## Crystals of space group R-3m that contain sulfur: band gap, mean nearest-neighbour distance and isotopically pure lattice thermal conductivity at 300 K

We calculated band gap, mean nearest-neighbour distance and isotopically pure lattice thermal conductivity at 300 K for 6 crystals of space group R-3m that contain sulfur with PBEsol, using GPAW 26.7.0, and put the results in the table below. Just to be clear, the mean atomic mass comes from the formula, not from the calculations.

| crystal | band gap (eV) | mean nearest-neighbour distance (Å) | mean atomic mass (u) | lattice thermal conductivity at 300 K, single isotopes (W/(m K)) |
|---|---|---|---|---|
| RbScS2 | 1.617 | 2.75 | 48.6 | 4.6 |
| NaInS2 | 1.795 | 2.69 | 50.5 | 2.7 |
| KLaS2 | 2.525 | 2.97 | 60.5 | 3.8 |
| KBiS2 | 1.371 | 2.91 | 78.0 | 2.2 |
| RbLuS2 | 2.077 | 2.83 | 81.1 | 4.6 |
| RbBiS2 | 1.283 | 2.95 | 89.6 | 1.9 |

There's a general trend here: the larger the band gap, the higher the isotopically pure lattice thermal conductivity at 300 K, more or less. One exception is KLaS2 against RbScS2: KLaS2 has the larger band gap (2.525 eV versus 1.617 eV), but its isotopically pure lattice thermal conductivity at 300 K is lower, 3.8 W/(m K) versus 4.6 W/(m K). The largest band gap in the table belongs to KLaS2, at 2.525 eV, and the smallest to RbBiS2, at 1.283 eV. One thing to remember about PBEsol: its band gaps are usually on the small side compared with measurements.